# Computed data for crystals that contain gallium: density and mean nearest-neighbour distance

We calculated the density and mean nearest-neighbour distance of 9 crystals that contain gallium with PET-OMat-S in UPET. The table collects the results. The column of mean atomic mass comes from the formula, not from the calculations.

| crystal | structure | mean atomic mass (u) | density (g/cm³) | mean nearest-neighbour distance (Å) |
|---|---|---|---|---|
| LiGaO2 | Pna2_1 | 27.2 | 4.04 | 1.902 |
| GaNi6Bi | Pmm2 | 78.9 | 10.33 | 2.529 |
| GaPO4 | I-4 | 27.4 | 2.91 | 1.597 |
| YGa3N4 | C2/m | 44.3 | 6.43 | 2.099 |
| Ga2Co3Sn2 | Immm | 79.1 | 8.52 | 2.511 |
| Ga3InN4 | Amm2 | 47.5 | 6.15 | 1.991 |
| AlGa2P3 | P6_3mc | 43.2 | 3.44 | 2.383 |
| GaAgO2 | I-42d | 52.4 | 6.17 | 2.006 |
| Ga2InBN4 | P3m1 | 40.1 | 5.88 | 1.831 |

Of all entries, GaNi6Bi has the highest density and GaPO4 the lowest density, with 10.33 g/cm³ and 2.91 g/cm³. Where the mean atomic mass is higher, the density is mostly higher as well. One exception is GaPO4, whose mean atomic mass (27.4 u) is higher than that of LiGaO2 (27.2 u) while its density (2.91 g/cm³) is lower than that of LiGaO2 (4.04 g/cm³). GaPO4 has the heavier atoms but also the larger volume per atom, 15.645 Å³ compared with 11.163 Å³ for LiGaO2. This is why it is less dense than LiGaO2. For the 3 crystals that contain oxygen, the mean density is 4.37 g/cm³, compared with 6.79 g/cm³ for the rest.